Listed below are 14 films that contain titanium with their density of states near the Fermi level and work function. These are calculated values, obtained with PW91 in SIESTA. Before these calculations, the structures were relaxed with PBE.

\begin{tabular}{lrrrr}
\hline
crystal & crystal structure & film & DOS within 0.2 eV of the Fermi level (states/eV per atom) & work function (eV) \\
\hline
TiIrSi2(100) & Pmn2\_1 & 3.9 Å & 0.962 & 4.55 \\
Ti4NbN5(001) & Immm & 22.8 Å & 0.449 & 2.79 \\
TiNbN2(11-20) & P-6m2 & 8.9 Å & 0.663 & 3.39 \\
Ti2CN(110) & P4/mmm & 8.6 Å & 0.253 & 3.51 \\
TiNb3O8(010) & Cmmm & 3.5 Å & 0.627 & 5.13 \\
Zr4TiC5(100) & C2/m & 9.5 Å & 0.470 & 2.95 \\
TiSi(010) & Pnma & 5.5 Å & 0.599 & 3.93 \\
TiVO4(010) & Cmmm & 13.2 Å & 0.361 & 5.47 \\
TiTaSi2(100) & – & 7 Å, Ta at the surface & 0.680 & 3.81 \\
Ti2CoNiSi2(100) & Pmn2\_1 & 7.3 Å & 1.061 & 4.19 \\
ZrTiC2(110) & P4/mmm & 11.4 Å & 0.210 & 3.97 \\
Ti3Sn(001) & Cmcm & 9.5 Å & 1.413 & 3.93 \\
TiSiGe(001) & C2/c & 8.7 Å & 0.777 & 3.63 \\
TiAs(11-20) & P6\_3/mmc & 9.1 Å & 0.799 & 4.12 \\
\hline
\end{tabular}

In this table, the work function and the density of states near the Fermi level do not appear to be related in any clear way. For ZrTiC2(110) and Ti3Sn(001), the work function hardly differs (3.97 eV against 3.93 eV), while the density of states near the Fermi level differs clearly (0.210 states/eV per atom against 1.413 states/eV per atom). Of the crystals in the table, 3 contain carbon. Their mean density of states near the Fermi level is 0.311 states/eV per atom, while that of the others is 0.763 states/eV per atom. Of the crystals in the table, Ti3Sn(001) has the highest density of states near the Fermi level, at 1.413 states/eV per atom, and ZrTiC2(110) has the lowest density of states near the Fermi level, at 0.210 states/eV per atom.